Calculations with rev-vdW-DF2 in VASP 6.6.1 gave the minimum direct gap, mean nearest-neighbour distance and formation energy of the 12 crystals of space group R3m listed here.

```
crystal     minimum direct gap (eV)  mean nearest-neighbour distance (Å)  formation energy (eV/atom)
Ge4SnTe4Se                     0.59                                2.859                      -0.174
ZnSnSe2                        0.77                                2.576                      -0.422
GeSnTeSe                       0.36                                2.874                      -0.278
Bi2Te2Se                       0.37                                3.043                      -0.266
Mg4SnTeSe4                     1.38                                2.797                      -1.032
YbGePI                         1.37                                2.782                      -0.986
Sb2TeO2                        0.82                                2.496                      -0.649
Sb2Te2Se                       0.23                                2.978                      -0.164
TiPbSeC                        0.77                                2.162                       0.080
ZnSnTe2                        0.59                                2.727                      -0.232
ScSbTe2Se                      0.30                                2.881                      -0.782
CdSnS2                         0.90                                2.560                      -0.415
```

The calculated mean nearest-neighbour distance was largest for Bi2Te2Se (3.043 Å) and smallest for TiPbSeC (2.162 Å). Minimum direct gap and mean nearest-neighbour distance tended to move in opposite directions: where the minimum direct gap was larger, the mean nearest-neighbour distance was mostly smaller. Mg4SnTeSe4 was an exception when compared with TiPbSeC. Its minimum direct gap was larger, 1.38 eV against 0.77 eV, and yet its mean nearest-neighbour distance was larger, 2.797 Å against 2.162 Å.